For 13 crystals that contain silicon we ran PET-OMat-S calculations in UPET 0.3.1. The table shows the resulting volume per atom and formation energy.

| crystal | volume per atom (Å³) | formation energy (eV/atom) |
|---|---|---|
| PtIrSiGe (P4mm) | 15.174 | -0.404 |
| CoNiMoSi6 (Imm2) | 14.020 | -0.242 |
| W2SiGe3 (Cm) | 18.889 | 0.326 |
| CoNiSiGe (P2_1/m) | 12.711 | -0.384 |
| SiC (Pm) | 11.054 | 0.414 |
| Si3Ge5 (P3m1) | 22.416 | 0.023 |
| Si7Sn (R-3m) | 21.935 | 0.070 |
| SiP2C (P1) | 16.005 | 0.216 |
| Al4SiGeS10 (Pmn2_1) | 21.894 | -0.730 |
| SrY2Si2 (P4mm) | 36.743 | -0.274 |
| Si3Ge5SnPb (P1) | 25.200 | 0.104 |
| ZrTiSi4 (P-1) | 15.713 | -0.568 |
| Co3PdSi4 (Pm) | 12.571 | -0.505 |

SrY2Si2 comes out on top in volume per atom, at 36.743 Å³, while SiC sits at the bottom with 11.054 Å³. Knowing the formation energy of one of these crystals tells you little about its volume per atom. Taking only the 3 crystals that contain cobalt, the mean volume per atom comes to 13.101 Å³. The rest of the table gives 20.502 Å³.